Using the unnamed code with r2SCAN, I calculated the elastic constant C12, Young's modulus, elastic constant C11 and volume per atom of 18 crystals of three elements, as listed below.

```
crystal	C12 (GPa)	Young's modulus (GPa)	C11 (GPa)	volume per atom (Å³)
TiInO3 (cubic perovskite)	134.00	204.70	316.91	11.7
MnAl2Si (P6_3/mmc)	141.16	236.17	312.65	13.6
Zr2RuN (P6_3/mmc)	111.12	228.96	336.49	15.2
CsClO3 (R3m)	12.98	24.58	35.94	19.6
GePb2C (P-4m2)	53.33	53.66	75.54	25.0
TaWC2 (P4/mmm)	274.51	537.95	631.14	10.7
InAgSe2 (P-4m2)	31.01	37.79	77.28	28.0
TaNb2C3 (P-6m2)	172.90	295.35	495.63	11.6
MoSiC2 (P6_3mc)	157.89	283.16	386.18	11.6
Li2HCl (R-3m)	26.28	45.88	67.19	13.2
Na3BiO4 (I-42m)	42.18	37.70	52.85	16.8
ZnGeAs2 (I-42d)	49.18	108.98	110.35	22.5
Ta2NbN3 (P-6)	215.81	476.84	546.01	11.4
CoRuSi4 (P4/mmm)	126.41	186.48	271.81	13.6
GaInAs2 (P-4m2)	24.51	91.28	118.46	25.5
Ta4NbP5 (P-6m2)	124.02	317.77	297.61	15.8
TiAgPt2 (P-6m2)	132.35	124.88	238.46	15.9
RuWGe2 (Heusler)	169.34	95.97	323.23	14.4
```

There was a general tendency for a higher elastic constant C11 to go with a higher elastic constant C12. This did not hold for Zr2RuN compared with MnAl2Si. With a higher elastic constant C11 of 336.49 GPa against 312.65 GPa, Zr2RuN still had a lower elastic constant C12, 111.12 GPa against 141.16 GPa.

Another exception was GaInAs2. Its elastic constant C11 of 118.46 GPa was higher than the 75.54 GPa of GePb2C, but its elastic constant C12, 24.51 GPa, was lower than the 53.33 GPa of GePb2C. The lowest elastic constant C12 belonged to CsClO3 (12.98 GPa) and the highest elastic constant C12 to TaWC2 (274.51 GPa). I split the table into the 4 crystals that contain tantalum and the remainder. The mean elastic constant C12 was 196.81 GPa for the first group and 86.55 GPa for the second.